The minimum direct gap and mean nearest-neighbour distance in this table were calculated for 6 crystals of space group R3m that contain antimony with PBE. The calculations were run in VASP. The mean atomic mass is taken from the formula of each crystal, not from the calculations.

```
crystal    mean atomic mass (u)  minimum direct gap (eV)  mean nearest-neighbour distance (Å)
Al3Ga2Sb5                 82.92                      0.4                               2.6940
Al3InSb4                  85.35                      0.6                               2.7137
Al4SbP3                   40.33                      0.6                               2.4152
Al6InSb7                  80.65                      0.7                               2.7054
GaBSbAs                   69.30                      0.7                               2.2454
B2SbAs                    54.58                      1.3                               2.1340
```

Crystals with a higher mean atomic mass mostly also have a larger mean nearest-neighbour distance. For Al3Ga2Sb5 (mean atomic mass 82.92 u, mean nearest-neighbour distance 2.6940 Å) and Al6InSb7 (mean atomic mass 80.65 u, mean nearest-neighbour distance 2.7054 Å), the tendency fails: the higher mean atomic mass belongs to Al3Ga2Sb5, yet its mean nearest-neighbour distance is smaller. The mean nearest-neighbour distance is largest for Al3InSb4 and smallest for B2SbAs, with values of 2.7137 Å and 2.1340 Å.